The following table covers 7 crystals of three elements. The band gap and effective electron mass given there were calculated in GPAW with WC. All structures had first been relaxed with LDA, and the calculations were made on those. I should add that the mean atomic mass comes from the formula, not from the calculations.

| crystal | structure | band gap (eV) | electron mass (mₑ) | mean atomic mass (u) |
|---|---|---|---|---|
| Li2SeO3 | Cc | 3.6 | 1.114 | 23.5 |
| Li2TeO3 | Cc | 2.7 | 0.932 | 31.6 |
| Si2CO6 | C2 | 6.4 | 0.770 | 18.2 |
| Si3GeO8 | C2 | 5.0 | 0.639 | 23.7 |
| TiGe3C4 | P3m1 | 1.0 | 0.466 | 39.2 |
| Zn2TeSe | P3m1 | 0.5 | 0.095 | 84.3 |
| GaIn2P3 | Cm | 0.8 | 0.077 | 65.4 |

Crystals with a higher mean atomic mass tend, on the whole, to have a smaller effective electron mass. For Li2SeO3 and Si2CO6 the tendency is reversed. The mean atomic mass is 23.5 u for Li2SeO3 and 18.2 u for Si2CO6, while the effective electron mass is 1.114 mₑ and 0.770 mₑ, so that the effective electron mass of Li2SeO3 is larger despite its higher mean atomic mass. Li2SeO3 and Si3GeO8 have nearly the same mean atomic mass (23.5 u and 23.7 u) but clearly different values of effective electron mass (1.114 mₑ and 0.639 mₑ). The 4 crystals that contain oxygen have a mean effective electron mass of 0.864 mₑ, the others one of 0.213 mₑ. The largest effective electron mass belongs to Li2SeO3 (1.114 mₑ), and the smallest effective electron mass to GaIn2P3 (0.077 mₑ).